### Density and volume per atom of crystals of space group P4mm from calculation

For 9 crystals of space group P4mm, we calculated the density and volume per atom with PBE, using VASP. The results are given below. The mean atomic mass is not a calculated result but follows directly from the chemical formula.

```
crystal       mean atomic mass (u)  density (g/cm³)  volume per atom (Å³)
BaTaAl4Au4                     121             10.0                20.237
In2Tl2IBr2Cl                   120              5.7                35.235
InAg9SnSb                      111              9.4                19.419
Zn2PbAsP                        89              6.1                24.159
Ta2Si3Ge                        86              9.4                15.209
SrHf2PbO6                       75              8.7                14.343
GaIn2AsP2                       73              5.5                21.790
KYTaAlO6                        43              6.0                12.018
Sc2Al3GaN6                      27              4.6                 9.852
```

- The density mostly increases together with the mean atomic mass.
- In2Tl2IBr2Cl departs from this trend. Its mean atomic mass is higher than that of Ta2Si3Ge (120 u against 86 u), yet its density is lower (5.7 g/cm³ against 9.4 g/cm³).
- In2Tl2IBr2Cl is less dense than Ta2Si3Ge although its atoms are heavier, because they take up more room (35.235 Å³ per atom against 15.209 Å³).
- Separating the 3 crystals that contain tantalum from the rest gives a mean density of 8.5 g/cm³ for this group and 6.7 g/cm³ for the remainder.